The table lists minimum direct gap and ionisation energy for 10 films with (11-20) faces. I calculated all values with HSE06@PBE in GPAW 26.7.0. The geometries come from an earlier PBE relaxation.

| crystal | crystal structure | film | minimum direct gap (eV) | ionisation energy (eV) |
|---|---|---|---|---|
| Ca2NF(11-20) | R-3m | 5.3 Å | 1.3 | 3.423 |
| BaSrO2(11-20) | R-3m | 7.6 Å | 3.1 | 4.098 |
| Li4IN(11-20) | R-3m | 3.9 Å | 2.4 | 4.368 |
| KYS2(11-20) | R-3m | 8.1 Å | 3.7 | 5.401 |
| MgCdTe2(11-20) | P3m1 | 7.0 Å | 2.8 | 6.086 |
| GaP(11-20) | wurtzite | 5.8 Å | 2.2 | 6.112 |
| GaAlN2(11-20) | P3m1 | 9.5 Å | 3.5 | 6.705 |
| Zn2SeS(11-20) | P3m1 | 3.9 Å | 3.9 | 6.949 |
| SrCaBr4(11-20) | R-3m | 5.2 Å | 5.0 | 7.028 |
| BaGeF6(11-20) | R-3m | 11.2 Å | 7.9 | 10.869 |

The minimum direct gap and the ionisation energy tend to rise together in this table. Compare BaSrO2(11-20) and GaP(11-20). The minimum direct gap of BaSrO2(11-20) is larger (3.1 eV against 2.2 eV), but its ionisation energy, 4.098 eV, is lower than that of GaP(11-20), 6.112 eV.